# Change in volume per atom and maximum gap near the Fermi level results for point defects in crystals that contain selenium

For 12 point defects in crystals that contain selenium, the change in volume per atom and maximum gap near the Fermi level were calculated at the r2SCAN level in VASP. The results are tabulated below.

```
crystal,crystal structure,defect,change in volume (%),max. gap near the Fermi level (eV)
InCuSe2,I-42d,"Zn-doped, cell of 32 atoms",-1.8,0.2
Pb2SeS,R-3m,14.3% P,-0.7,0.5
Cd2SeS,P3m1,6.25% Ga,-0.4,0.9
VCu3Se4,P-43m,12.5% As,0.1,0.8
Zn2SeS,I-42m,25% P,0.1,2.1
Cd4SeS3,P3m1,6.25% In,1.1,1.0
ZnHgSeS,Pmm2,"In-doped, cell of 32 atoms",1.1,0.5
KFeSe2,C2/c,"Ti-doped, cell of 32 atoms",1.5,0.8
Ga4CdSb4Se,R3m,"Te-doped, cell of 30 atoms",1.5,0.3
PtSnSe4,Imma,"In-doped, cell of 24 atoms",1.5,0.6
GaCuSe2,I-42d,12.5% Mg,2.9,0.5
GaInCuAgSe4,I-4,"Pb-doped, cell of 32 atoms",5.2,0.4
```

The maximum gap near the Fermi level and the change in volume per atom appeared unrelated for this set. The upper end of the change in volume per atom range was 5.2 %, for Pb-doped GaInCuAgSe4. The lower end was -1.8 %, for Zn-doped InCuSe2.